The table below lists degree of spin polarisation near the Fermi level, mean nearest-neighbour distance and density for 7 crystals that contain manganese. These are calculated values, obtained with LDA using VASP. Keep in mind that the average atomic mass is simply worked out from the formula and involves no calculation of the crystal. One thing to be aware of is that LDA tends to underestimate volumes slightly, and so to overestimate densities slightly.

```
crystal     structure  degree of spin polarisation (%)  mean atomic mass (u)  mean nearest-neighbour distance (Å)  density (g/cm³)
MnAuSb         P4/nmm                            31.64                 124.6                                 2.61             10.8
MnZnTe2           R3m                            53.52                  93.9                                 2.62              5.6
MnAlBi2O6      P4/mmm                            59.05                  59.6                                 2.03              9.4
MnNi3      Cu3Au type                            22.41                  57.8                                 2.44              9.3
Lu2MnAlO6      P4/mmm                            83.89                  52.8                                 1.96              9.2
Y2MnAlO6       P4/mmm                            79.99                  35.6                                 1.98              6.0
Sc2MnAlO6      P4/mmm                            73.52                  26.8                                 1.94              4.8
```

Of all the entries, Lu2MnAlO6 comes out with the highest degree of spin polarisation near the Fermi level (83.89 %) and MnNi3 with the lowest (22.41 %). In most cases, a crystal whose mean nearest-neighbour distance is larger has a degree of spin polarisation near the Fermi level that is lower. MnZnTe2 goes against this. Its mean nearest-neighbour distance is larger than that of MnNi3 (2.62 Å against 2.44 Å), yet its degree of spin polarisation near the Fermi level is higher (53.52 % against 22.41 %). If you take only the 4 crystals that contain oxygen, their mean degree of spin polarisation near the Fermi level is 74.11 %. For the others it is 35.86 %.